**Calculated volume per atom and density across crystals that contain carbon**

Calculations with PBE in VASP 6.6.1 supply the volume per atom and density of the 14 crystals that contain carbon gathered in the following table.

```
crystal      structure  volume per atom (Å³)  density (g/cm³)
Co2C              Pnnm                   9.1            7.896
Ti5V2C2N5          R3m                   9.5            5.445
Ta4NbC5         I4/mmm                  11.2           12.960
Zr2Nb4C3N3        P3m1                  11.5            7.632
Ta5NbC2N4         Imm2                  11.8           12.658
ScZn3C2         P6/mmm                  12.5            5.862
In3Ni9C         P4/mmm                  12.6            8.967
Hf2AlW2C3        P-3m1                  13.4           12.238
CaCo2CO           Fmmm                  14.4            4.278
Si5Ge3Sn3C5        R3m                  16.7            4.815
ZrSi4Ge4C          R3m                  20.0            4.210
Si4Sn5C3            Cm                  20.1            5.099
Na6CS            P-6m2                  21.9            1.728
SiGeC4N8         P-43m                  22.4            1.382
```

At the top of the range in volume per atom stands SiGeC4N8 with 22.4 Å³, while Co2C, with 9.1 Å³, sits at the bottom. Broadly, the volume per atom and the density move in opposite directions, with some exceptions. For Hf2AlW2C3, the volume per atom of 13.4 Å³ exceeds the 9.5 Å³ of Ti5V2C2N5, yet its density is higher, 12.238 g/cm³ against 5.445 g/cm³, contrary to the trend. Hf2AlW2C3 is the denser of the two despite its larger volume per atom, because its atoms are heavier on average (98.5 u against 31.1 u for Ti5V2C2N5). The 4 crystals that contain silicon have a mean volume per atom of 19.8 Å³, the others one of 12.8 Å³. With PBE, calculated volumes usually come out slightly larger than measured, so the densities are slightly too low.